### Crystals that contain silicon: minimum direct gaps

We ran PBEsol calculations in FLEUR for 9 crystals that contain silicon. The table shows the resulting minimum direct gaps. All calculations start from structures relaxed with HSE06. Note on the mass column: these values come from the formulas, not from the calculations.

| crystal | structure | mean atomic mass (u) | minimum direct gap (eV) |
|---|---|---|---|
| SiC | P3m1 | 20.05 | 2.755 |
| ZrSiO4 | I4_1/amd | 30.55 | 4.914 |
| SiGe2SnO8 | Immm | 35.00 | 2.191 |
| HfSiO4 | I4_1/amd | 45.10 | 5.681 |
| MgSiAs2 | I-42d | 50.56 | 1.121 |
| Cu2HgSiS4 | I-42m | 60.50 | 0.417 |
| Cd2SiSnP4 | I-4 | 61.94 | 1.099 |
| RuSi | P2_13 | 64.58 | 0.337 |
| CdSiAs2 | I-42d | 72.58 | 0.539 |

Where the minimum direct gap is larger, the mean atomic mass is usually lower. HfSiO4 and SiC go against this tendency. HfSiO4 has the larger minimum direct gap (5.681 eV against 2.755 eV), but its mean atomic mass is higher (45.10 u against 20.05 u).